### Crystals that contain lanthanum, computed density and volume per atom

For 10 crystals that contain lanthanum, the density and volume per atom were calculated with MACE-MPA-0 using MACE 0.3.16. The results are collected in the following table. Unlike the other columns, the mean atomic mass is not obtained from the calculations but from the composition.

```
crystal             density (g/cm³)  mean atomic mass (u)  volume per atom (Å³)
La2SnPbO6 (R-3)               6.956                 69.97                  16.7
NaLaZrHfO6 (I-4)              6.388                 52.76                  13.7
LaYScBiO6 (Pm)                6.066                 57.77                  15.8
LaIr3B2 (P6/mmm)             14.470                122.86                  14.1
La2Cu2Ag (P4/mbm)             7.170                102.56                  23.8
LaNbPb2S2O4 (Pmm2)            5.863                 77.43                  21.9
NaLaHfTiO6 (F-43m)            6.281                 48.43                  12.8
RbLaMg2O4 (P4/mmm)            4.327                 42.12                  16.2
La3Ti2N3O4 (I-4m2)            6.362                 51.54                  13.5
Ca2LaNbO6 (Pmm2)              3.849                 40.80                  17.6
```

The highest density in the table belongs to LaIr3B2, at 14.470 g/cm³. The lowest belongs to Ca2LaNbO6, at 3.849 g/cm³. Crystals with a higher density tend to have a higher mean atomic mass as well. The tendency does not hold for NaLaZrHfO6 and LaNbPb2S2O4. Although the density of NaLaZrHfO6 is higher (6.388 g/cm³, compared with 5.863 g/cm³), its mean atomic mass of 52.76 u is lower than the 77.43 u of LaNbPb2S2O4. The lower density of LaNbPb2S2O4 despite its heavier atoms is explained by its volume per atom, which is 21.9 Å³, compared with 13.7 Å³ for NaLaZrHfO6.